Crystals that contain indium: effective electron mass, effective hole mass and band gap

For 7 crystals that contain indium, the effective electron mass, effective hole mass and band gap were calculated with LDA, using SIESTA 5.4.2. The values are given in the table below. All calculations were performed on structures previously relaxed with PBEsol. It should be noted that the mean atomic mass is taken from the formula rather than from the calculations.

| crystal | structure | electron mass (mₑ) | mean atomic mass (u) | hole mass (mₑ) | band gap (eV) |
|---|---|---|---|---|---|
| Al2In2SbAsP2 | Pm | 0.1 | 68 | 0.135 | 0.4 |
| Ba3In2O6 | I4/mmm | 0.3 | 67 | 1.176 | 0.9 |
| Ba2YInSe5 | Cmc2_1 | 0.2 | 97 | 0.438 | 1.0 |
| Sr2YInSe5 | Cmc2_1 | 0.2 | 86 | 0.507 | 1.2 |
| Sc3In5N8 | P222 | 0.3 | 51 | 1.596 | 1.3 |
| RbInS2 | I-42d | 0.3 | 66 | 0.745 | 1.8 |
| InBiC3N6 | R3c | 1.3 | 40 | 2.427 | 2.5 |

In this set, the effective hole mass is largest for InBiC3N6 and smallest for Al2In2SbAsP2, with values of 2.427 mₑ and 0.135 mₑ. As a rule, the crystals with the larger effective electron mass are also those with the larger effective hole mass.